We calculated the minimum direct gaps of 8 crystals that contain bismuth with optB86b-vdW in VASP and give the results in the table. These values rest on structures relaxed earlier with PBE. The mean atomic mass needs no calculation of the crystal. It is fixed by the chemical formula.

| crystal | structure | minimum direct gap (eV) | mean atomic mass (u) |
|---|---|---|---|
| Sr2ScBiO6 | Imm2 | 1.99 | 52.52 |
| KZr2BiO6 | Pmm2 | 3.31 | 52.65 |
| ScBiO3 | R3c | 3.24 | 60.39 |
| BiFeO3 | R3c | 0.96 | 62.56 |
| PbBiSbO6 | P312 | 1.34 | 70.44 |
| ScPb2BiO6 | Imm2 | 1.51 | 76.43 |
| InBiTeS2 | Imm2 | 1.38 | 103.10 |
| BiSbSe3 | Pnma | 0.91 | 113.53 |

- In most cases a crystal whose mean atomic mass is higher than another's has a minimum direct gap that is smaller.
- One case against the tendency: ScPb2BiO6 has a mean atomic mass of 76.43 u and BiFeO3 one of 62.56 u, but the minimum direct gap of ScPb2BiO6 (1.51 eV) is larger than that of BiFeO3 (0.96 eV).
- The minimum direct gap ranges from 0.91 eV for BiSbSe3 up to 3.31 eV for KZr2BiO6.